Listed below are the c/a ratio, shortest interatomic distance, minimum direct gap and volume per atom of 8 crystals of three elements, as calculated using PBEsol and the unnamed code.

| crystal | c/a | shortest distance (Å) | minimum direct gap (eV) | volume per atom (Å³) |
|---|---|---|---|---|
| CoAgO2 (P6_3/mmc) | 4.31 | 1.904 | 0.4 | 10.7 |
| CuScO2 (P6_3/mmc) | 3.52 | 1.811 | 2.3 | 12.5 |
| LaAlO3 (R-3c) | 2.44 | 1.899 | 4.0 | 10.8 |
| TaO2F (P4_2/mmc) | 1.96 | 1.927 | 2.5 | 15.0 |
| AlTlF4 (P4/mmm) | 1.73 | 1.782 | 4.3 | 14.0 |
| SrHfO3 (I4/mcm) | 1.45 | 2.068 | 4.1 | 13.5 |
| YOF (P4/nmm) | 1.42 | 2.224 | 5.3 | 13.1 |
| LiTaO3 (P4/mbm) | 0.73 | 1.957 | 2.7 | 11.3 |

In general, a larger c/a ratio is accompanied by a smaller minimum direct gap. An exception is AlTlF4: its c/a ratio (1.73) is larger than that of LiTaO3 (0.73), yet its minimum direct gap (4.3 eV) is larger than that of LiTaO3 (2.7 eV). The minimum direct gap ranges from 0.4 eV for CoAgO2 to 5.3 eV for YOF. The mean minimum direct gap is 4.0 eV for the 3 crystals that contain fluorine and 2.7 eV for the rest of the set.